### Calculated ionisation energy, band gap and electron affinity for films with (010) faces

Here we list ionisation energy, band gap and electron affinity for 14 films with (010) faces. The calculations used WC and were run in SIESTA 5.4.2. Structure relaxation was done with PBE prior to the calculations listed here.

| crystal | crystal structure | film | ionisation energy (eV) | band gap (eV) | electron affinity (eV) |
|---|---|---|---|---|---|
| K2SiPbTe4(010) | C2/m | 6.3 Å | 3.2 | 0.2 | 3.1 |
| ZnBi(010) | Pbca | 4.1 Å | 4.2 | 0.9 | 3.3 |
| SiGe5(010) | Imm2 | 12.1 Å, H-capped | 4.3 | 0.7 | 3.6 |
| Bi4PClO4(010) | C2/m | 7.8 Å | 4.5 | 1.0 | 3.5 |
| Si2Sn(010) | Imm2 | 6.2 Å, H-capped | 4.8 | 1.1 | 3.7 |
| Ge2SnTe2S(010) | Cm | 4.2 Å | 4.8 | 1.0 | 3.8 |
| K2Au2GeSe4(010) | Fddd | 14.0 Å | 5.0 | 1.4 | 3.6 |
| Mg2ZnCdO4(010) | Cm | 5.1 Å | 5.3 | 1.7 | 3.6 |
| Al2Ga2AsP3(010) | Cm | 9.8 Å | 5.4 | 1.5 | 3.9 |
| CsPbI3(010) | Pnma | 4.9 Å | 5.9 | 3.1 | 2.7 |
| Ga3AlN4(010) | Cm | 6.4 Å | 5.9 | 2.0 | 3.9 |
| Ge2N2O(010) | Cmc2_1 | 8.8 Å | 6.6 | 1.5 | 5.0 |
| ZrHfO4(010) | Cmmm | 10.4 Å | 6.8 | 2.8 | 4.1 |
| SiGeO4(010) | Pc | 14.3 Å | 7.9 | 2.9 | 5.0 |

In most cases, the ionisation energy is higher where the band gap is larger. This is a tendency, not a rule. One exception is CsPbI3(010). It has a larger band gap than ZrHfO4(010) (3.1 eV against 2.8 eV), but its ionisation energy is lower (5.9 eV against 6.8 eV). The largest band gap belongs to CsPbI3(010) (3.1 eV). The smallest band gap belongs to K2SiPbTe4(010) (0.2 eV).